This page collects calculated Fermi velocity, formation energy and density of states near the Fermi level for 6 crystals of space group Cmmm. The calculations used r2SCAN in the unnamed plane-wave code.

```
crystal	mean Fermi velocity (×10⁵ m/s)	formation energy (eV/atom)	DOS within 0.2 eV of the Fermi level (states/eV per atom)
Ba3Co	2.8	0.40	0.940
TiMo	4.6	-0.07	1.118
Ta2CuRu	5.0	-0.11	0.636
TaNb	5.5	0.00	1.341
NbWMo2	7.4	-0.06	0.422
In3Sn	10.7	0.05	0.421
```

Of all entries, Ba3Co has the highest formation energy, 0.40 eV/atom. Ta2CuRu has the lowest one, -0.11 eV/atom. The table shows no clear link between formation energy and density of states near the Fermi level.